**Sheets that contain sulfur: effective hole mass and effective electron mass**

For each of 8 sheets that contain sulfur, the table gives effective hole mass and effective electron mass. Values are results of LDA calculations carried out with FLEUR. Geometry relaxation had been carried out with PBE+D3(BJ) and was not repeated here.

```
crystal	form	hole mass (mₑ)	electron mass (mₑ)
WSeS	4 layers	0.6	0.5
ZrS2	3 layers	0.3	0.5
MoS2	single layer	0.6	0.5
HfS2	2 layers	0.2	0.4
HfSeS	3 layers	0.2	0.4
SnS2	single layer	0.4	0.4
PtS2	3 layers	0.9	0.4
WS2	single layer	0.4	0.3
```

No clear dependence of the effective electron mass on the effective hole mass can be read from the table.